Table of surface energy and mean nearest-neighbour distance for films that contain germanium

The table below lists the surface energy and mean nearest-neighbour distance of 12 films that contain germanium, as calculated with PET-OMAD-S in UPET.

```
crystal,crystal structure,film,surface energy (J/m²),mean nearest-neighbour distance (Å)
Ge3Sn3Te3SeS2(010),Cm,18.6 Å,0.357,2.668
GeS(11-20),R3m,5.6 Å,0.512,2.344
CdGeN2(11-20),P3m1,9.8 Å,0.610,1.908
GeO2(0001),P3_121,9.5 Å,0.654,1.743
MgTiAu2Ge2(11-20),R3m,6.4 Å,1.183,2.551
Si3GeSn2C4(11-20),P3m1,6.9 Å,1.294,1.970
Pt4SiGe(100),C2/m,13.3 Å,1.387,2.420
TiPtGe2(010),Pmc2_1,12.9 Å,1.482,2.519
LaCo2SiGe(100),I4mm,8.0 Å,1.532,2.371
MgGeN2(010),Pna2_1,6.6 Å,1.755,1.860
Si3GeC2(100),Imm2,4.8 Å,1.779,1.935
MoSiGe(110),I4mm,11.6 Å,1.857,2.568
```

For the crystals listed here, the mean nearest-neighbour distance and the surface energy appear to be unrelated. The 5 crystals that contain silicon have a mean surface energy of 1.570 J/m², against 0.936 J/m² for the rest.